**A computational survey of effective hole mass and layer spacing in sheets that contain sulfur**

Using CP2K at the LDA level, I obtained the effective hole mass and layer spacing for 7 sheets that contain sulfur, as tabulated below.

```
crystal       form  hole mass (mₑ)  layer spacing (Å)
Al2SeS    3 layers           4.940             7.9526
Ga2SeS    2 layers           2.879             7.7471
Bi2Te2S   2 layers           0.291             9.6047
MoS2      5 layers           0.598             5.9329
As2Te2S   3 layers           1.147             9.4361
GaS       2 layers           3.199             7.5423
Sn3Se4S2  2 layers           0.333             5.7752
```

The layer spacing ranges from 5.7752 Å for Sn3Se4S2 to 9.6047 Å for Bi2Te2S. Sorting the crystals by layer spacing reveals no clear pattern in the effective hole mass.